**Surface energy and mean nearest-neighbour distance for a set of films with (010) faces**

The following table covers 13 films with (010) faces. The surface energy and mean nearest-neighbour distance given there were calculated in GPAW 26.7.0 with PBE.

| crystal | crystal structure | film | surface energy (J/m²) | mean nearest-neighbour distance (Å) |
|---|---|---|---|---|
| MoSiGe(010) | P2_1/m | 3.4 Å | 1.8 | 2.471 |
| GaIn2Sb2As(010) | Imm2 | 13.5 Å | 0.4 | 2.664 |
| NbMo(010) | Cmmm | 13.8 Å | 2.5 | 2.746 |
| Zn4SeS3(010) | Cm | 7.8 Å | 0.4 | 2.315 |
| Zn4TeSeS2(010) | Cm | 6.1 Å | 0.3 | 2.365 |
| TiNbAl4(010) | Amm2 | 3.9 Å | 1.9 | 2.694 |
| CsPbBr3(010) | Pnma | 9.3 Å | 0.1 | 3.004 |
| TiTa4WC6(010) | C2/m | 9.4 Å | 3.3 | 2.144 |
| CaF2(010) | Pnma | 3.6 Å | 0.2 | 2.255 |
| Zn2BeTeS2(010) | Imm2 | 5.9 Å | 0.4 | 2.290 |
| Si2GeN4(010) | P2_1/m | 6.0 Å | 2.3 | 1.707 |
| TiTaSi2(010) | Immm | 9.1 Å | 1.4 | 2.589 |
| NbMn(010) | Cmmm | 4.5 Å | 2.0 | 2.488 |

Of the crystals in the table, CsPbBr3(010) has the largest mean nearest-neighbour distance, at 3.004 Å, and Si2GeN4(010) has the smallest mean nearest-neighbour distance, at 1.707 Å. There is no evident connection between the surface energy and the mean nearest-neighbour distance among these crystals.